## Summary of mean nearest-neighbour distance and elastic constant C11 for crystals that contain indium

This memo collects calculated mean nearest-neighbour distance and elastic constant C11 for 12 crystals that contain indium. The calculations were run with PBEsol in VASP 6.6.1.

| crystal | structure | mean nearest-neighbour distance (Å) | C11 (GPa) |
|---|---|---|---|
| InAgI2 | I4/mcm | 2.999 | 34 |
| KGaIn2 | F-43m | 3.219 | 39 |
| GaInBiAs | P-4m2 | 2.628 | 77 |
| In2SbP | R3m | 2.619 | 86 |
| AgInTe2 | R-3m | 2.939 | 94 |
| GaIn3P4 | P-43m | 2.443 | 102 |
| LiInSi | half-Heusler | 2.683 | 103 |
| Ga2InSbAs2 | I-4m2 | 2.540 | 105 |
| Al3In2As2P3 | R3m | 2.412 | 129 |
| Al2InAsN2 | I-4m2 | 2.076 | 169 |
| InW3 | Fm-3m | 2.785 | 256 |
| YAl2InO6 | P-3m1 | 1.934 | 280 |

The elastic constant C11 and the mean nearest-neighbour distance mostly move in opposite directions. A crystal with a higher elastic constant C11 usually has a smaller mean nearest-neighbour distance. One exception: InW3 has a higher elastic constant C11 than GaIn3P4 (256 GPa against 102 GPa), while the mean nearest-neighbour distance of InW3 is larger (2.785 Å against 2.443 Å).